We begin with a table of 12 crystals that contain gallium, giving the formation energy, maximum atomic spin moment and volume per atom of each as calculated with PBE in the program VASP 6.6.1.

```
crystal       structure  formation energy (eV/atom)  max. spin moment of an atom (μB)  volume per atom (Å³)
Cr5Ga3Ag       P6_3/mcm                       0.215                               2.8                  14.3
GaFe3Mo3Ge           Pm                       0.018                               2.2                  13.9
Ta2VMn3Ga3         Ima2                      -0.119                               2.4                  14.5
Sc6Ga8Tl8Ni7      Fm-3m                      -0.197                               0.0                  18.2
Ta2GaNi2         P4/mbm                      -0.241                               0.0                  14.6
Zn2GaCo2Pd5        C2/m                      -0.250                               1.7                  14.2
V6Ga16Pd7         Fm-3m                      -0.301                               1.8                  15.9
YGa6Fe6            Immm                      -0.315                               2.0                  14.2
Y3Ga2Co6          Im-3m                      -0.320                               0.9                  15.9
YGa8Co4          I4/mmm                      -0.346                               0.0                  14.5
Lu6GaNi2           Immm                      -0.414                               0.0                  22.7
Hf2GaCo2         P4/mbm                      -0.431                               0.0                  15.7
```

The maximum atomic spin moment and the formation energy broadly rise together: the crystals with a larger maximum atomic spin moment are, for the most part, those with a higher formation energy. Compare YGa6Fe6 with Sc6Ga8Tl8Ni7. The maximum atomic spin moment of YGa6Fe6 is larger (2.0 μB against 0.0 μB), while its formation energy is lower (-0.315 eV/atom against -0.197 eV/atom). Of the crystals listed, 3 contain nickel. Their mean maximum atomic spin moment is 0.0 μB, against 1.5 μB for the others.